The elastic constant C12 and mean nearest-neighbour distance of 14 crystals of space group R-3 were calculated with PET-OMAD-S, using UPET, and are collected in the table.

| crystal | C12 (GPa) | mean nearest-neighbour distance (Å) |
|---|---|---|
| SnPb6S7 | 28 | 2.912 |
| TaNbAl10 | 38 | 2.748 |
| CuAg4AuSn6 | 73 | 2.733 |
| NbAl10W | 50 | 2.721 |
| CuAg5Sn6 | 72 | 2.721 |
| MgTiS3 | 58 | 2.407 |
| CdSnO3 | 135 | 2.092 |
| ZrCu2WO6 | 176 | 1.959 |
| LiTaO3 | 114 | 1.957 |
| ZnPdF6 | 4 | 1.937 |
| MgPdF6 | -2 | 1.927 |
| Mg6WSeO12 | 86 | 1.908 |
| Li2TaAsO6 | 55 | 1.890 |
| MgCdC2O6 | 87 | 1.472 |

In this set, mean nearest-neighbour distance and elastic constant C12 do not appear to be related in any clear way. Among the entries, the largest mean nearest-neighbour distance belongs to SnPb6S7, at 2.912 Å, and the smallest to MgCdC2O6, at 1.472 Å.